Below we give the formation energy and maximum zone-centre phonon frequency without LO shift for 9 crystals that contain platinum, as calculated with PBE in CP2K. We derive the mean atomic mass from each formula, independently of the calculations.

| crystal | structure | formation energy (eV/atom) | mean atomic mass (u) | max. phonon at Γ, no LO shift (cm⁻¹) |
|---|---|---|---|---|
| CoPt2Si6 | I4/mmm | -0.4032 | 68.62 | 402.5 |
| Ni3PtSiGe3 | Pm | -0.3636 | 77.14 | 383.4 |
| ZrPtSi | half-Heusler | -1.0478 | 104.80 | 260.1 |
| MnGaPt | half-Heusler | -0.3715 | 106.58 | 190.7 |
| PtAs2 | Pnnm | -0.4602 | 114.97 | 270.9 |
| PtWGe2 | Heusler | 0.2135 | 131.05 | 186.8 |
| Sc2PdPtBi2 | R3m | -0.8594 | 134.90 | 225.1 |
| La2PdPtBi2 | R3m | -0.9810 | 166.21 | 138.5 |
| PtBi4 | P4/nbm | -0.0913 | 206.20 | 105.1 |

The mean atomic mass and the maximum zone-centre phonon frequency without LO shift run in opposite directions: where the mean atomic mass is higher, the maximum zone-centre phonon frequency without LO shift is usually lower. One exception is PtAs2: its mean atomic mass is higher than that of ZrPtSi (114.97 u against 104.80 u), yet its maximum zone-centre phonon frequency without LO shift is higher (270.9 cm⁻¹ against 260.1 cm⁻¹). Of all entries, CoPt2Si6 shows the highest maximum zone-centre phonon frequency without LO shift, at 402.5 cm⁻¹, while PtBi4 shows the lowest maximum zone-centre phonon frequency without LO shift, at 105.1 cm⁻¹.

These results say nothing about whether all the crystals can be made, and several of them are so far only hypothetical.